### Values of band gap, bulk modulus and volume per atom calculated for crystals that contain calcium

The 18 crystals that contain calcium in the table were treated with PBE in GPAW 26.7.0, and their band gap, bulk modulus and volume per atom are given as calculated.

| crystal | structure | band gap (eV) | bulk modulus (GPa) | volume per atom (Å³) |
|---|---|---|---|---|
| CaIn2As2 | P6_3/mmc | 0.000 | 46.62 | 27.6 |
| CaV2As2 | P-3m1 | 0.000 | 84.19 | 19.7 |
| Sr7Ca | Fm-3m | 0.000 | 12.63 | 53.1 |
| Ca3Ag3AsP2 | P-6 | 0.000 | 65.43 | 20.7 |
| CaCd | CsCl type | 0.000 | 31.84 | 28.4 |
| CaMgHf2P4 | P4/mmm | 0.000 | 99.01 | 19.4 |
| CaIr2 | cubic Laves | 0.000 | 166.98 | 18.1 |
| CaV2O6 | Fm-3m | 0.000 | 186.68 | 11.7 |
| Ca2Si | antifluorite | 0.567 | 37.03 | 30.7 |
| Ca6SbAsN2 | Fm-3m | 0.604 | 59.03 | 22.5 |
| CaRh2O4 | spinel | 1.151 | 155.20 | 12.9 |
| SrCaSn2O6 | Fm-3m | 1.298 | 147.53 | 13.6 |
| K2Ca2SbAs | P4mm | 1.405 | 20.10 | 36.7 |
| CaTi2PbO6 | Pmm2 | 2.374 | 71.03 | 13.6 |
| CaS | rock salt | 2.410 | 57.18 | 23.4 |
| BaCaHf2O6 | Pmm2 | 3.542 | 143.68 | 14.6 |
| CaHfO3 | cubic perovskite | 3.649 | 166.15 | 14.0 |
| BaCa2F6 | Immm | 6.743 | 67.24 | 16.1 |

The lowest bulk modulus, 12.63 GPa, belongs to Sr7Ca, and the highest, 186.68 GPa, to CaV2O6. Ordered by bulk modulus, the crystals fall roughly into the reverse order of volume per atom. Compared with CaTi2PbO6, CaIr2 has a higher bulk modulus (166.98 GPa against 71.03 GPa) but a larger volume per atom (18.1 Å³ against 13.6 Å³), contrary to the trend. A mean bulk modulus of 145.05 GPa is found for the 6 crystals that contain oxygen, compared with 62.27 GPa for all others. Calculations of this kind do not show whether all of these crystals can be made, and some of them exist only on paper.